Calculated shear modulus and density of crystals that contain sulfur

So far, 11 crystals that contain sulfur have been calculated with AM05 in SIESTA, and their shear modulus and density are listed in the table.

```
crystal     structure  shear modulus (GPa)  density (g/cm³)
Mg3HgSe2S2       Cmm2                14.62            4.056
CdCuS2           P3m1                14.80            4.792
CdS          wurtzite                16.78            4.735
Zn2CdHgS4          Cm                21.96            5.273
Cu2PbS2        I4/mmm                27.87            7.558
Sn5Te4S        I4/mmm                28.64            6.223
SrCu2S2        I4/mmm                32.53            5.329
Al5AuS8         F-43m                35.54            3.773
GeSn2S3         P-3m1                37.44            4.974
ZrSF2          P4/mmm                40.06            3.152
YS          rock salt                47.19            4.923
```

No clear connection between density and shear modulus appears in these results. For the rest of the table the mean shear modulus is 32.99 GPa, whereas the 3 crystals that contain cadmium average 17.85 GPa.